**Selected crystals of space group Pmm2 that contain arsenic and their calculated band gap and mean nearest-neighbour distance**

Calculations with rev-vdW-DF2 in CP2K 2026.2 provided the band gap and mean nearest-neighbour distance of the 6 crystals of space group Pmm2 that contain arsenic collected in the following table.

| crystal | band gap (eV) | mean nearest-neighbour distance (Å) |
|---|---|---|
| Ag3As | 0.00 | 2.912 |
| TaGaCd2As4 | 0.00 | 2.518 |
| GaInAsP | 0.00 | 2.487 |
| B2AsN | 0.78 | 1.592 |
| Al4SbAs2P | 1.02 | 2.487 |
| Al3InAsP3 | 1.44 | 2.425 |

On average, the band gap is 0.82 eV for the 3 crystals that contain phosphorus and 0.26 eV for the others. As a rule, though with some deviations, the crystals whose band gap is larger are those whose mean nearest-neighbour distance is smaller. A counterexample is provided by Al4SbAs2P and B2AsN. With a band gap of 1.02 eV, Al4SbAs2P exceeds the 0.78 eV of B2AsN in this respect, yet its mean nearest-neighbour distance is larger: 2.487 Å, as opposed to 1.592 Å for B2AsN. Calculations of this kind do not establish whether all of these crystals can be synthesized, and some of them exist only as theoretical structures.